## Minimum direct gaps for crystals that contain selenium: calculated values

We computed minimum direct gaps with optB88-vdW in VASP for 17 crystals that contain selenium, and the table gives the results. The crystal structures had been relaxed beforehand, using rev-vdW-DF2. The mean atomic mass column is not a result of the calculations but follows from the formula. A word of caution: some of these crystals exist only on paper. Calculations of this kind don't show whether all of them can be made.

```
crystal      structure  mean atomic mass (u)  minimum direct gap (eV)
MoSe2         P6_3/mmc                  84.6                    1.417
HfSnSeS3          P3m1                  78.7                    1.397
MoTeSe           P-3m1                 100.8                    1.220
Ge2SeS          P2_1/m                  64.1                    1.139
Zr2SeS3           P3m1                  59.6                    1.025
Ge8Se7S             Cm                  72.9                    0.972
GeSnSe2         Pmc2_1                  87.3                    0.943
Sn2SeS          Pmn2_1                  87.1                    0.910
GeSe              Pnma                  75.8                    0.878
Pt2SeS3           P3m1                  94.2                    0.837
SnSe              Pnma                  98.8                    0.793
Ge3SnTe2Se2         Pm                  93.7                    0.605
Ga4TeSe3        P6_3mc                  80.4                    0.378
Pb8Se5S3            Pm                 134.3                    0.366
Pb8Se7S           Amm2                 140.2                    0.330
SnPb3Te2Se2         Pm                 144.2                    0.316
GeBi3SbSe7        P3m1                 114.5                    0.223
```

Looking at the minimum direct gap, MoSe2 sits at the top with 1.417 eV, while GeBi3SbSe7 is at the bottom with 0.223 eV. There is a clear tendency in the table for a larger minimum direct gap to come with a lower mean atomic mass. The tendency does not hold for MoTeSe compared with Ga4TeSe3. Although the minimum direct gap of MoTeSe is larger, at 1.220 eV against 0.378 eV, its mean atomic mass of 100.8 u is higher than the 80.4 u of Ga4TeSe3. Likewise, when we compare MoSe2 with Zr2SeS3, we see a larger minimum direct gap for MoSe2 (1.417 eV vs. 1.025 eV) together with a higher mean atomic mass (84.6 u vs. 59.6 u). Among the crystals that contain lead, 3 in number, the mean minimum direct gap is 0.337 eV. For the other crystals it is 0.910 eV.